The table lists maximum gap near the Fermi level and substitution energy for 15 point defects in crystals that contain nitrogen. All values were calculated with PBE in Quantum ESPRESSO.

\begin{tabular}{lrrrr}
\hline
crystal & crystal structure & defect & max. gap near the Fermi level (eV) & substitution energy (eV) \\
\hline
Si3Ge3N8 & P-6 & S-doped, cell of 42 atoms & 2.07 & 4.0 \\
ZrSi2Ge3N8 & Imm2 & Sn-doped, cell of 28 atoms & 1.54 & 1.1 \\
MgSiN2 & R-3m & In-doped, cell of 28 atoms & 3.14 & 6.1 \\
Li16Nb2N8O & R-3 & Na-doped, cell of 27 atoms & 3.30 & 1.5 \\
Ge3N4 & P31c & C-doped, cell of 28 atoms & 0.77 & 2.2 \\
AlN & rock salt & Ga-doped, cell of 54 atoms & 4.18 & 2.8 \\
Sc4InN5 & C2/m & C-doped, cell of 30 atoms & 0.58 & 3.5 \\
InAlN2 & Cm & Pb-doped, cell of 36 atoms & 0.63 & 5.1 \\
Y2CBrN3 & Cmmm & O-doped, cell of 28 atoms & 2.06 & -2.6 \\
GaInN2 & P3m1 & Sc-doped, cell of 36 atoms & 0.60 & -3.6 \\
Y2ScInN4 & I-4m2 & Ge-doped, cell of 32 atoms & 0.35 & 0.9 \\
Sc3InN4 & C2/m & Sn-doped, cell of 48 atoms & 0.83 & 0.5 \\
Ga2InN3 & P3m1 & Al-doped, cell of 36 atoms & 0.64 & -3.5 \\
GaAlN2 & Cm & O-doped, cell of 36 atoms & 2.44 & -0.5 \\
AlGaInN3 & Cm & Ge-doped, cell of 36 atoms & 1.31 & 0.0 \\
\hline
\end{tabular}

For maximum gap near the Fermi level, Ga-doped AlN leads with 4.18 eV. Ge-doped Y2ScInN4 comes last with 0.35 eV. Knowing the maximum gap near the Fermi level of a crystal here says little about its substitution energy.